This entry collects density, mean nearest-neighbour distance and band gap for 7 crystals of space group Cm. None of the values is measured: I calculated all of them in Quantum ESPRESSO with PBEsol.

| crystal | density (g/cm³) | mean nearest-neighbour distance (Å) | band gap (eV) |
|---|---|---|---|
| Al4InSb5 | 4.591 | 2.67 | 1.0 |
| Ga3InSb2AsP | 5.354 | 2.48 | 0.0 |
| Cr5Te5S3 | 5.903 | 2.45 | 0.0 |
| Tl3Cu5O4 | 8.199 | 1.96 | 0.3 |
| ScAl2GaInN5 | 4.798 | 1.94 | 2.1 |
| GeSiC2 | 4.669 | 1.90 | 2.3 |
| ZnCdSi2O6 | 5.709 | 1.82 | 1.4 |

The mean nearest-neighbour distance ranges from 1.82 Å for ZnCdSi2O6 to 2.67 Å for Al4InSb5. Where one crystal has a larger mean nearest-neighbour distance than another, its band gap is usually smaller. Compare Al4InSb5 and Cr5Te5S3. Although the mean nearest-neighbour distance of Al4InSb5 (2.67 Å) is larger than that of Cr5Te5S3 (2.45 Å), the band gap of Al4InSb5 (1.0 eV) is larger than that of Cr5Te5S3 (0.0 eV). Tl3Cu5O4 and ScAl2GaInN5 have nearly the same mean nearest-neighbour distance, 1.96 Å and 1.94 Å, but clearly different band gaps: 0.3 eV and 2.1 eV.

Band gaps calculated with PBEsol are usually smaller than measured ones. Some of these crystals exist only on paper, and calculations like these do not show whether all of them can be made.